Listed are 12 crystals that contain fluorine with their volume per atom and isotopically pure lattice thermal conductivity at 300 K, as calculated by PET-OMAD-S in UPET.

```
crystal	structure	volume per atom (Å³)	lattice thermal conductivity at 300 K, single isotopes (W/(m K))
Mg3NF3	Pm-3m	10.719	19.4
ZnF2	rutile	11.627	7.3
GaF3	R-3c	11.841	8.7
KBe2BO3F2	R32	11.949	2.7
NaF	rock salt	12.550	12.6
KMgF3	cubic perovskite	12.719	5.7
CdF2	fluorite	13.052	3.5
CaCd3F8	Pm-3m	13.115	3.0
CaCdF4	P4/mmm	13.172	3.6
Ca3CdF8	Pm-3m	13.218	4.2
CaF2	fluorite	13.262	8.9
SrF2	fluorite	15.902	7.6
```

Values of the isotopically pure lattice thermal conductivity at 300 K range from 2.7 W/(m K) for KBe2BO3F2 to 19.4 W/(m K) for Mg3NF3. Within this set, the volume per atom cannot be inferred from the isotopically pure lattice thermal conductivity at 300 K, as no clear relation between them is seen. The 4 crystals that contain cadmium have a mean isotopically pure lattice thermal conductivity at 300 K of 3.6 W/(m K), the others one of 9.1 W/(m K).